For 18 crystals that contain scandium we calculated the minimum direct gaps with HSE06 in VASP, and the results are in the table below. The crystal structures had been relaxed with PBE before these calculations. The mean atomic mass is not a calculated result. It follows directly from the formula.

```
crystal                mean atomic mass (u)  minimum direct gap (eV)
LaSc2AlO6 (R3)                        35.18                     5.92
La3ScO6 (R-3)                         55.77                     5.62
Cs2ScAgCl6 (Fm-3m)                    63.13                     5.08
ScAlGaInO6 (Cm)                       35.25                     4.38
ScTiTaO6 (P4_2nm)                     41.09                     3.83
KScBr4 (Cmmm)                         67.28                     3.78
ScH2F (P4/mmm)                        16.49                     3.76
BaSc2TiO6 (R32)                       37.11                     3.49
MgSc2SiO6 (P-6m2)                     23.83                     3.37
Sc3AlN4 (P-6m2)                       27.23                     2.98
Sc8AlGaN10 (R-3m)                     29.82                     2.32
YScInN3 (P-3m1)                       48.45                     2.01
YSc8InN10 (P-1)                       35.17                     1.95
Sc2AlGaN4 (P4/mmm)                    30.33                     1.84
Sc4AlInN6 (Cmmm)                      33.81                     1.58
Sc5AlN6 (C2/m)                        27.98                     1.50
ScIn5N6 (Cm)                          58.59                     1.30
ScAuGe (half-Heusler)                104.85                     1.07
```

We see no clear connection between the minimum direct gap and the mean atomic mass here. KScBr4 and ScH2F have nearly the same minimum direct gap (3.78 eV and 3.76 eV), but clearly different mean atomic masses (67.28 u and 16.49 u).